For 10 films with (001) faces, the surface energy and mean nearest-neighbour distance were calculated with PBEsol using the unnamed plane-wave code. The results are collected in the following table.

```
crystal           crystal structure    film  surface energy (J/m²)  mean nearest-neighbour distance (Å)
AgIO4(001)                   I4_1/a   8.8 Å                  0.206                                 1.90
Cd2As3I(001)                   C2/c  15.6 Å                  0.583                                 2.60
LaTiGe2(001)                   Cmcm   4.1 Å                  1.414                                 2.68
NiPdSiGe(001)                P2_1/m  12.0 Å                  1.473                                 2.34
Al3Ru2(001)                  I4/mmm   7.1 Å                  1.491                                 2.51
Al4Ni3(001)                    C2/m   9.1 Å                  1.634                                 2.37
FeGe(001)                     P2_13  11.5 Å                  1.738                                 2.35
Cu4Pt(001)                     Immm  13.0 Å                  2.053                                 2.50
Ta2NbSi2Ge4(001)               C222  13.4 Å                  2.053                                 2.61
NiSi(001)                      Pmmn  18.7 Å                  2.104                                 2.33
```

No crystal in the table exceeds the surface energy of NiSi(001), which is 2.104 J/m², and none falls below that of AgIO4(001), which is 0.206 J/m². For the crystals listed, the surface energy gives no reliable indication of the mean nearest-neighbour distance. For the 3 crystals that contain silicon, the surface energy averages 1.877 J/m². The corresponding figure for the other crystals is 1.303 J/m².